On the maximum gap near the Fermi level, substitution energy and distance to the site's neighbours of antimony-doped crystals that contain germanium

For 6 antimony-doped crystals that contain germanium, the table gives the maximum gap near the Fermi level, substitution energy and distance to the site's neighbours as calculated with LDA in VASP 6.6.1.

```
crystal,crystal structure,defect,max. gap near the Fermi level (eV),substitution energy (eV),mean distance to neighbours (Å)
SiGe,zinc blende,"Sb-doped, cell of 32 atoms",0.460,0.9,2.622
Si7Ge,R3m,"Sb-doped, cell of 32 atoms",0.323,1.0,2.547
SrLi2GeS4,I-42m,"Sb-doped, +0.8% biaxial strain in the (001) plane, cell of 32 atoms",1.143,2.0,2.454
Si5GeN8,I-4,"Sb-doped, cell of 28 atoms",1.530,5.6,2.092
Si3Ge3N8,C2,"Sb-doped, cell of 28 atoms",1.742,3.9,2.053
Si2GeN4,R3m,"Sb-doped, cell of 28 atoms",1.985,4.0,2.006
```

- The highest substitution energy in the table belongs to Sb-doped Si5GeN8, the lowest substitution energy to Sb-doped SiGe.
- A higher substitution energy is, for the most part, accompanied by a smaller distance to the site's neighbours.
- Sb-doped Si5GeN8 and Sb-doped Si3Ge3N8 go against this tendency: Sb-doped Si5GeN8 has the higher substitution energy of the two (5.6 eV against 3.9 eV), yet its distance to the site's neighbours, 2.092 Å, is larger than that of Sb-doped Si3Ge3N8, 2.053 Å.
- A mean substitution energy of 4.5 eV is found for the 3 crystals that contain nitrogen, compared with 1.3 eV for the rest.

All defects are taken as neutral. Their energies are given for atoms exchanged with the pure elements.